# Exercise: comparing formation energy, mean nearest-neighbour distance and minimum optical phonon frequency across crystals that contain titanium

We start from a table of 11 crystals that contain titanium. The columns give the formation energy, mean nearest-neighbour distance and minimum optical phonon frequency, which were obtained from MACE-MPA-0 calculations run in MACE 0.3.16. One column is different: the mean atomic mass is simply taken from the formula of each crystal.

| crystal | mean atomic mass (u) | formation energy (eV/atom) | mean nearest-neighbour distance (Å) | min. optical phonon at Γ (cm⁻¹) |
|---|---|---|---|---|
| MgTiIn2O6 (P4/mmm) | 39.78 | -1.84 | 2.0523 | -205 |
| Sr2ZrTiSe6 (P4/mmm) | 78.82 | -1.36 | 2.7299 | -109 |
| HfTi3Se8 (Cmmm) | 79.49 | -0.78 | 2.6667 | -54 |
| Ti3Al4Co3Cu2 (C222) | 46.28 | -0.18 | 2.5557 | -46 |
| Hf3TiS8 (Pmm2) | 69.98 | -1.40 | 2.4393 | 36 |
| Ti4NiRh5 (P4/mmm) | 76.47 | -0.66 | 2.6194 | 51 |
| ZrTi2TaN4 (P4mm) | 52.99 | -1.54 | 2.1087 | 89 |
| Zr2Hf3TiN6 (Cm) | 70.82 | -1.78 | 2.2233 | 90 |
| Ti3NbN4 (P4/mmm) | 36.57 | -1.57 | 2.1051 | 97 |
| Y3TiO6 (P-62m) | 41.06 | -3.41 | 2.0595 | 100 |
| Ti2MoN3 (P-3m1) | 38.95 | -1.25 | 2.1145 | 104 |

The mean nearest-neighbour distance ranges from 2.0523 Å for MgTiIn2O6 up to 2.7299 Å for Sr2ZrTiSe6. In most rows, the mean atomic mass is higher when the mean nearest-neighbour distance is larger. This is a tendency rather than a strict rule. An exception appears with Ti3Al4Co3Cu2 and Zr2Hf3TiN6. Although Ti3Al4Co3Cu2 has the larger mean nearest-neighbour distance (2.5557 Å against 2.2233 Å), its mean atomic mass of 46.28 u is lower than the 70.82 u of Zr2Hf3TiN6.

Look at the signs in the phonon table. Any negative entry is how an imaginary frequency is written, and an imaginary frequency tells us the structure is not stable in this form.